The table below lists the formation energy, effective hole mass and maximum zone-centre phonon frequency without LO shift of 8 crystals of three elements, all calculated with r2SCAN in the unnamed plane-wave code.

```
crystal   structure  formation energy (eV/atom)  hole mass (mₑ)  max. phonon at Γ, no LO shift (cm⁻¹)
ZnMoO4       I4_1/a                     -1.9022            3.01                                870.80
SrCaO4         I422                     -1.9730            1.19                                875.91
ScAlO3         R-3c                     -3.4835            0.93                                771.24
Si7GeC8          Pm                     -0.2656            0.67                                915.20
InTlS2       I4/mcm                     -0.7022            0.62                                337.17
Al2GeSe       I-42d                     -0.4389            0.53                                395.17
Ga5InN6          R3                     -0.5347            0.42                                694.63
Al3SbAs2      I-4m2                     -0.4793            0.24                                374.24
```

The maximum zone-centre phonon frequency without LO shift and the effective hole mass go roughly hand in hand: a higher maximum zone-centre phonon frequency without LO shift usually comes with a larger effective hole mass. The trend does not hold for Si7GeC8 and ZnMoO4. With 915.20 cm⁻¹, Si7GeC8 has the higher maximum zone-centre phonon frequency without LO shift (against 870.80 cm⁻¹ for ZnMoO4), but its effective hole mass is smaller: 0.67 mₑ against 3.01 mₑ. If we separate the 3 crystals that contain oxygen from the others, their mean maximum zone-centre phonon frequency without LO shift is 839.32 cm⁻¹ against 543.28 cm⁻¹. The maximum zone-centre phonon frequency without LO shift ranges from 337.17 cm⁻¹ for InTlS2 to 915.20 cm⁻¹ for Si7GeC8. Although the maximum zone-centre phonon frequency without LO shift is almost equal for ZnMoO4 (870.80 cm⁻¹) and SrCaO4 (875.91 cm⁻¹), the effective hole mass differs markedly, 3.01 mₑ against 1.19 mₑ.